# Band gap, mean nearest-neighbour distance and ionisation energy of films that contain oxygen

The band gap, mean nearest-neighbour distance and ionisation energy shown for these 14 films that contain oxygen come from r2SCAN calculations run in the unnamed plane-wave code.

| crystal | crystal structure | film | band gap (eV) | mean nearest-neighbour distance (Å) | ionisation energy (eV) |
|---|---|---|---|---|---|
| SiO2(101) | P4_12_12 | 4.1 Å | 6.406 | 1.63 | 8.662 |
| ScVO4(001) | I4_1/a | 10.6 Å | 2.788 | 1.79 | 8.120 |
| Al3GaO6(11-20) | R-3 | 9.8 Å | 4.130 | 1.80 | 8.067 |
| GeO2(10-11) | P3_121 | 10.3 Å | 1.381 | 1.71 | 7.815 |
| CaSO4(100) | Cmcm | 3.5 Å | 5.873 | 1.63 | 7.457 |
| LaNbO4(110) | C2/c | 4.9 Å | 4.830 | 1.92 | 7.167 |
| Sc2TiSiO7(010) | Cm | 13.0 Å | 4.272 | 1.77 | 6.494 |
| TiO2(001) | I4_1/amd | 11.9 Å | 1.770 | 1.93 | 6.434 |
| MgZn2O3(010) | Imm2 | 14.7 Å | 2.114 | 1.94 | 6.263 |
| La2MgMnO6(11-20) | R-3 | 11.0 Å | 1.909 | 1.99 | 6.036 |
| LaYO3(001) | C2/m | 17.2 Å | 4.033 | 2.28 | 5.228 |
| Sc2O3(11-20) | P-3m1 | 10.1 Å | 3.531 | 2.02 | 5.062 |
| GaCuO2(100) | Pna2_1 | 13.3 Å | 0.423 | 1.85 | 5.036 |
| LaAgSO(100) | P4/nmm | 16.4 Å | 1.431 | 2.47 | 4.087 |

As a rule, the ionisation energy is lower where the mean nearest-neighbour distance is larger, with some exceptions. Compared with CaSO4(100), ScVO4(001) has the larger mean nearest-neighbour distance (1.79 Å against 1.63 Å) and still the higher ionisation energy (8.120 eV against 7.457 eV).